# Calculated density and mean nearest-neighbour distance of crystals that contain tungsten

Calculated values of the density and mean nearest-neighbour distance for 11 crystals that contain tungsten are summarized below. The calculations used PET-MAD-S 1.6 as implemented in UPET 0.3.1. The mean atomic mass needs no calculation, since it follows from the chemical formula alone.

| crystal | density (g/cm³) | mean atomic mass (u) | mean nearest-neighbour distance (Å) |
|---|---|---|---|
| ZrWC2 (R-3m) | 10.78 | 75 | 2.2326 |
| W3MoO12 (Pmmm) | 6.38 | 52 | 1.8948 |
| CrWMoTeO12 (P4) | 5.36 | 41 | 1.8038 |
| CrW2MoO12 (Amm2) | 5.26 | 44 | 1.7550 |
| WBi2O6 (Cmce) | 9.57 | 78 | 2.0429 |
| WMo2 (P-3m1) | 13.09 | 125 | 2.7410 |
| Li2HfWO6 (P4/m) | 6.81 | 47 | 2.0151 |
| Sr2MgWO6 (P4/mbm) | 6.28 | 48 | 2.0490 |
| NbW6 (I4/mmm) | 17.47 | 171 | 2.7519 |
| InW (CsCl type) | 13.80 | 149 | 2.8578 |
| TiW2 (Fmmm) | 14.30 | 139 | 2.7334 |

Crystals with a higher mean atomic mass tend to have a larger mean nearest-neighbour distance as well, although the trend is not strict. Compared with Li2HfWO6, W3MoO12 has a higher mean atomic mass (52 u versus 47 u) but a mean nearest-neighbour distance that is smaller (1.8948 Å versus 2.0151 Å), contrary to the general tendency. Of all entries, InW shows the largest mean nearest-neighbour distance and CrW2MoO12 the smallest, at 2.8578 Å and 1.7550 Å respectively.